For 11 crystals that contain beryllium, we calculated the elastic constant C44 and effective hole mass with r2SCAN, using the unnamed code. The results are collected in the table.

| crystal | structure | C44 (GPa) | hole mass (mₑ) |
|---|---|---|---|
| BeCd5Se3S3 | P3m1 | 15 | 0.40 |
| BeCdHgSe3 | P3m1 | 15 | 0.20 |
| Be2CdHgS4 | P3m1 | 25 | 0.62 |
| ZnBeTeSe | P3m1 | 29 | 0.36 |
| BeCd2Se2S | I-4m2 | 29 | 0.35 |
| Be3CdSeS3 | R3m | 33 | 0.51 |
| ZnBe3Te2S2 | R3m | 39 | 0.36 |
| ZnBe3SeS3 | R3m | 46 | 0.46 |
| ZnBe3Se4 | P-43m | 59 | 0.38 |
| BaBe3O4 | P-62c | 60 | 1.63 |
| Be2C | antifluorite | 211 | 0.30 |

ZnBe3Se4 (elastic constant C44 59 GPa, effective hole mass 0.38 mₑ) and BaBe3O4 (elastic constant C44 60 GPa, effective hole mass 1.63 mₑ) show that two crystals with nearly equal elastic constant C44 can differ clearly in effective hole mass. If you sort the crystals by elastic constant C44, the effective hole mass column shows no clear pattern. If you split the table into the 7 crystals that contain selenium and the rest, the mean elastic constant C44 is 32 GPa for the first group and 84 GPa for the second.